## Current results on density, volume per atom and density of states near the Fermi level for crystals of the CsCl type

So far I have finished 8 crystals of the CsCl type. The table shows their density, volume per atom and density of states near the Fermi level, all calculated with PBE+SOC in VASP 6.6.1.

| crystal | density (g/cm³) | volume per atom (Å³) | DOS within 0.2 eV of the Fermi level (states/eV per atom) |
|---|---|---|---|
| AlCo | 6.15 | 11.59 | 0.45 |
| AlCu | 5.60 | 13.43 | 0.35 |
| AlRh | 7.97 | 13.52 | 0.29 |
| GaRu | 10.20 | 13.90 | 0.94 |
| TiRu | 8.46 | 14.62 | 0.27 |
| NbRu | 10.02 | 16.08 | 1.65 |
| HfRu | 13.62 | 17.04 | 0.22 |
| ZrRu | 9.13 | 17.49 | 0.31 |

HfRu comes out with the highest density in the table, 13.62 g/cm³, while the lowest density, 5.60 g/cm³, belongs to AlCu. I see a general tendency for a higher density to go with a larger volume per atom. I note an exception in GaRu compared with ZrRu: its density is higher (10.20 g/cm³ versus 9.13 g/cm³), while its volume per atom is smaller (13.90 Å³ versus 17.49 Å³). I compute density as the mean atomic mass in u divided by the volume per atom in Å³, and multiply by 1.6605 to get g/cm³.